Films with (11-20) faces: mean nearest-neighbour distance and surface energy

This table lists the mean nearest-neighbour distance and surface energy of 7 films with (11-20) faces. All values were calculated with PET-MAD-S 1.6 in UPET 0.3.1.

| crystal | crystal structure | film | mean nearest-neighbour distance (Å) | surface energy (J/m²) |
|---|---|---|---|---|
| CaIn2(11-20) | P6_3/mmc | 9.7 Å | 3.042 | 0.8 |
| YSi2(11-20) | P6/mmm | 4.1 Å | 2.607 | 0.9 |
| GaSe(11-20) | NiAs type | 7.7 Å | 2.552 | -0.1 |
| CuPt(11-20) | WC type | 4.1 Å | 2.517 | 2.1 |
| Zn2PI(11-20) | R3m | 8.1 Å | 2.364 | 0.4 |
| Co2NiSi6(11-20) | P-3m1 | 7.5 Å | 2.277 | 1.7 |
| AlGaAsN(11-20) | P3m1 | 5.4 Å | 1.993 | 0.5 |

In this table the surface energy and the mean nearest-neighbour distance show no clear relation.